## Calculated elastic constant C11 and formation energy for crystals of space group P3m1

The following data cover 15 crystals of space group P3m1. For each, the table gives the elastic constant C11 and formation energy, calculated with PET-OMat-S in UPET 0.3.1.

```
crystal       C11 (GPa)  formation energy (eV/atom)
Zn2HgTe2S            64                       -0.37
CdCu2HgS4            79                       -0.21
Ag2PdSn              84                       -0.06
MnPdBiSb             93                       -0.12
AlGa2InAs2N2        100                       -0.04
GaIn5P6             105                       -0.24
InCuPd2             128                       -0.02
ScIn2N3             209                       -0.54
FeCoPd              224                        0.07
Al2GaIn3N6          244                       -0.45
TiAlIr              248                       -0.43
NiPtSi              287                       -0.53
Ti2CrSiC4           291                        0.00
CoNiCu              312                        0.05
TiTaNbC3            511                       -0.71
```

The formation energy ranges from -0.71 eV/atom for TiTaNbC3 to 0.07 eV/atom for FeCoPd. Sorting the table by the elastic constant C11 leaves the formation energy without any clear pattern. Of the crystals listed, 4 contain palladium. Their mean formation energy is -0.03 eV/atom, while that of the others is -0.32 eV/atom.

Whether all of these crystals can be prepared is not something these calculations can answer. Some are known only from calculations.